The table lists the net spin moment per atom and volume per atom of 11 crystals that contain tin, calculated with PBE in VASP.

```
crystal             net moment per atom (μB)  volume per atom (Å³)
Mn6GeSn (P4/mmm)                        1.60                 13.25
YMn6Sn6 (P6/mmm)                        0.99                 17.80
Ce3Sn (Cu3Au type)                      0.73                 27.65
MnRuSn4 (I422)                          0.49                 20.11
BaCoSnSe4 (I-4)                         0.43                 30.90
Sr2RuSnO6 (P4/mcc)                      0.20                 13.15
VCu2Sn (Ama2)                           0.17                 15.10
MnSnO3 (R-3)                            0.00                 12.42
Rb3NiSn4 (Pmmn)                         0.00                 39.18
YFe4Co2Sn6 (Immm)                       0.00                 17.26
MnNiIrSn7 (Fmm2)                        0.00                 21.07
```

No crystal in the table exceeds Rb3NiSn4 in volume per atom, at 39.18 Å³, and none falls below MnSnO3, at 12.42 Å³. Knowing the net spin moment per atom of a crystal in this set says little about its volume per atom.